UPET 0.3.1 was used with PET-OMAD-S to calculate the formation energy, density and mean nearest-neighbour distance of 15 crystals of two elements. The table gives the results. The mean atomic mass is not a calculated result. It follows from the formula.

| crystal | structure | mean atomic mass (u) | formation energy (eV/atom) | density (g/cm³) | mean nearest-neighbour distance (Å) |
|---|---|---|---|---|---|
| Si3N4 | P31c | 20 | −1.256 | 3.16 | 1.73 |
| Sr2Si | Pnma | 68 | −0.399 | 3.53 | 3.17 |
| AlAs | Cmcm | 51 | −0.229 | 4.72 | 2.60 |
| Li2Au | R3m | 70 | −0.251 | 7.13 | 2.68 |
| SnSb | CsCl type | 120 | 0.066 | 7.67 | 3.23 |
| SnPb3 | Cu3Au type | 185 | 0.004 | 10.56 | 3.45 |
| TaV2 | cubic Laves | 94 | −0.094 | 10.73 | 2.64 |
| CuRu | CsCl type | 82 | 0.478 | 11.01 | 2.53 |
| ScHf3 | P6_3/mmc | 145 | −0.009 | 11.04 | 3.09 |
| HfB | rock salt | 95 | −0.428 | 11.41 | 2.40 |
| OsB2 | Pmmn | 71 | −0.230 | 12.97 | 1.94 |
| CuAu2 | P6_3/mmc | 152 | 0.005 | 16.57 | 2.60 |
| PdPt3 | Cu3Au type | 173 | −0.035 | 19.36 | 2.76 |
| AuPt | P4/mmm | 196 | 0.073 | 20.50 | 2.81 |
| AuPt7 | Fm-3m | 195 | 0.025 | 21.31 | 2.78 |

For CuRu, the formation energy is 0.478 eV/atom. No other crystal here reaches that. At the other end stands Si3N4, with −1.256 eV/atom. In most pairs of crystals, the one with the higher formation energy also has the higher mean atomic mass. CuRu and PdPt3 break the tendency. With 0.478 eV/atom, the formation energy of CuRu is higher than the −0.035 eV/atom of PdPt3. Its mean atomic mass, 82 u, is lower than the 173 u of PdPt3.